For 9 crystals that contain arsenic, the densities were calculated with PBE in VASP 6.6.1. The results are listed in the table below. The mean atomic mass is obtained from the formula alone and is not an outcome of the calculations.

```
crystal  structure  density (g/cm³)  mean atomic mass (u)
TaAs        I4_1md            12.04                   128
BAs2        P4/mmm             4.41                    54
InAs         I-4m2             5.33                    95
AsSe2    CdI2 type             5.09                    78
AsI      CsCl type             6.51                   101
As2CO3      P6/mmm             4.46                    35
Sn5As3      P4/mmm             6.93                   102
SiAs3        Fm-3m             5.81                    63
IrAs     CsCl type            14.19                   134
```

With some exceptions, the crystals with higher densities are also those with higher mean atomic masses. Compare As2CO3 (density 4.46 g/cm³, mean atomic mass 35 u) with BAs2 (density 4.41 g/cm³, mean atomic mass 54 u). The density is higher for As2CO3, but the mean atomic mass is lower, contrary to the tendency. Density equals mean atomic mass over volume per atom. The factor 1.6605 converts u/Å³ into g/cm³. The density ranges from 4.41 g/cm³ for BAs2 to 14.19 g/cm³ for IrAs.